**Films that contain oxygen and their calculated minimum direct gap, ionisation energy and electron affinity**

Calculated values of the minimum direct gap, ionisation energy and electron affinity for 8 films that contain oxygen are summarized below. The calculations used PBE as implemented in CP2K. The calculations start from structures that had been relaxed with r2SCAN.

\begin{tabular}{lrrrrr}
\hline
crystal & crystal structure & film & minimum direct gap (eV) & ionisation energy (eV) & electron affinity (eV) \\
\hline
YNbO4(010) & Imm2 & 9.9 Å & 3.432 & 6.646 & 3.218 \\
NbVO5(010) & Cm & 3.7 Å & 2.324 & 6.936 & 4.670 \\
LaSO(110) & Cmce & 10.7 Å & 1.969 & 3.502 & 1.712 \\
SnO2(0001) & P3\_221 & 12.5 Å & 1.672 & 7.150 & 5.501 \\
La3LuO6(010) & Cm & 3.8 Å & 2.896 & 4.088 & 1.351 \\
CsAuO(100) & Cmcm & 5.8 Å & 1.367 & 2.654 & 1.290 \\
ZrO2(100) & P4\_2/nmc & 10.8 Å & 3.562 & 6.010 & 2.472 \\
Sr2MgWO6(100) & I4/m & 11.1 Å & 1.912 & 5.455 & 3.543 \\
\hline
\end{tabular}

Of all entries, SnO2(0001) shows the largest electron affinity and CsAuO(100) the smallest, at 5.501 eV and 1.290 eV respectively. A larger electron affinity is mostly accompanied by a higher ionisation energy in this set, though not in every case. Compared with La3LuO6(010), LaSO(110) has a larger electron affinity (1.712 eV versus 1.351 eV) but an ionisation energy that is lower (3.502 eV versus 4.088 eV), contrary to the general tendency.